# Crystals of three elements, with calculated degree of spin polarisation near the Fermi level, density of states near the Fermi level and net spin moment per atom

The table below gives degree of spin polarisation near the Fermi level, density of states near the Fermi level and net spin moment per atom for 9 crystals of three elements, calculated with WC using SIESTA. The structures used here are not relaxed with the same method. They were relaxed earlier with r2SCAN.

```
crystal	structure	degree of spin polarisation (%)	DOS within 0.2 eV of the Fermi level (states/eV per atom)	net moment per atom (μB)
TiVO3	cubic perovskite	99.77	0.8	0.60
FeNi2Pd	R3m	71.55	1.2	1.09
V2Zn5In	C222	66.56	0.5	0.62
VCdO3	I4/mcm	63.44	0.4	0.19
V2Zn5Al	C222	53.68	0.5	0.61
V2Zn5Pt	C222	50.15	0.8	0.43
NiMoO3	R-3	35.16	0.4	0.21
Al4Co2Pt	Cm	33.52	0.6	0.09
SrRuO3	I4/mcm	24.07	0.5	0.35
```

- The net spin moment per atom ranges from 0.09 μB for Al4Co2Pt to 1.09 μB for FeNi2Pd.
- Across the table, a larger net spin moment per atom tends to go with a higher degree of spin polarisation near the Fermi level.
- V2Zn5In and TiVO3 go against this tendency. V2Zn5In has the larger net spin moment per atom of the two (0.62 μB against 0.60 μB), yet its degree of spin polarisation near the Fermi level (66.56 %) is lower than that of TiVO3 (99.77 %).
- A nearly equal net spin moment per atom does not mean a similar degree of spin polarisation near the Fermi level. TiVO3 has 0.60 μB and 99.77 %, V2Zn5Al has 0.61 μB and 53.68 %.